### Point defects in crystals that contain cadmium: maximum gap near the Fermi level and change in volume per atom

Listed here are 7 point defects in crystals that contain cadmium together with their maximum gap near the Fermi level and change in volume per atom. The calculations used vdW-DF-cx as implemented in SIESTA 5.4.2.

| crystal | crystal structure | defect | max. gap near the Fermi level (eV) | change in volume (%) |
|---|---|---|---|---|
| CdI2 | P3m1 | 4.17% Se | 1.900 | −1.0 |
| ZnCd3S4 | P-43m | Al-doped, cell of 32 atoms | 1.338 | 1.3 |
| CdS | wurtzite | Br-doped, cell of 36 atoms | 1.199 | 2.4 |
| Zn4CdSe2S3 | R3m | As-doped, cell of 30 atoms | 1.061 | −0.3 |
| Cd4SiGeO8 | P3m1 | 6.25% F | 0.750 | 2.2 |
| CaCd2P2 | P-3m1 | 25% S | 0.286 | 1.6 |
| Cd2TeSe | R3m | S-doped, cell of 28 atoms | 0.204 | −1.0 |

Maximum gap near the Fermi level does not follow change in volume per atom in any clear way here.